Drude plasma energy, lattice parameter a and basal-plane product of resistivity and mean free path of crystals of space group P4mm

This table gives calculated values of Drude plasma energy, lattice parameter a and basal-plane product of resistivity and mean free path for 17 crystals of space group P4mm. The calculations were done with PBE in VASP 6.6.1. The mean atomic mass in the table is not a result of the calculations. It follows directly from the chemical formula.

| crystal | Drude plasma energy (eV) | a (Å) | basal-plane product of resistivity and mean free path (×10⁻¹⁶ Ω m²) | mean atomic mass (u) |
|---|---|---|---|---|
| FeNi2Pt | 5.983 | 2.6491 | 5.2 | 92.1 |
| NiAgRu2 | 5.574 | 2.7227 | 5.5 | 92.2 |
| FeCo2Pd | 6.040 | 2.6356 | 6.5 | 70.0 |
| CrFe2Ni | 5.120 | 2.4375 | 6.6 | 55.6 |
| TiTaAlRu | 4.009 | 2.9688 | 7.3 | 89.2 |
| TiNbCr2N2 | 5.192 | 2.9938 | 8.0 | 45.5 |
| TiNiRuW | 4.272 | 3.1387 | 8.6 | 97.9 |
| NiCu2Ag | 5.675 | 2.7341 | 8.7 | 73.4 |
| NbCr2MoN2 | 4.643 | 2.9994 | 9.3 | 53.5 |
| CoNiSiGe | 4.803 | 2.8136 | 11.1 | 54.6 |
| TiAlCoRh | 3.233 | 3.0362 | 11.3 | 59.2 |
| TiAlCoNi | 3.864 | 2.9834 | 11.6 | 48.1 |
| TiCuRuW | 3.537 | 3.1433 | 13.3 | 99.1 |
| TaInCoRu | 2.769 | 3.1619 | 15.5 | 113.9 |
| NbWSi2Ge2 | 3.688 | 3.3105 | 16.4 | 79.7 |
| TaWSi2Ge2 | 3.824 | 3.3125 | 16.6 | 94.4 |
| TiAlCoIr | 3.128 | 2.9963 | 20.9 | 81.5 |

- The highest Drude plasma energy in this table is that of FeCo2Pd, 6.040 eV, while the lowest is that of TaInCoRu, 2.769 eV.
- There is a tendency here: the larger the basal-plane product of resistivity and mean free path, the lower the Drude plasma energy. It does not hold for every pair.
- Compared with CrFe2Ni, NiCu2Ag has the larger basal-plane product of resistivity and mean free path (8.7 ×10⁻¹⁶ Ω m² against 6.6 ×10⁻¹⁶ Ω m²), yet its Drude plasma energy of 5.675 eV is higher than the 5.120 eV of CrFe2Ni.
- The basal-plane product of resistivity and mean free path of TiNiRuW is 8.6 ×10⁻¹⁶ Ω m², very close to the 8.7 ×10⁻¹⁶ Ω m² of NiCu2Ag. Their Drude plasma energy, on the other hand, is quite different, at 4.272 eV and 5.675 eV.
- Among the crystals in the table, 3 contain iron. Their mean Drude plasma energy is 5.714 eV, whereas the mean for the others is 4.158 eV.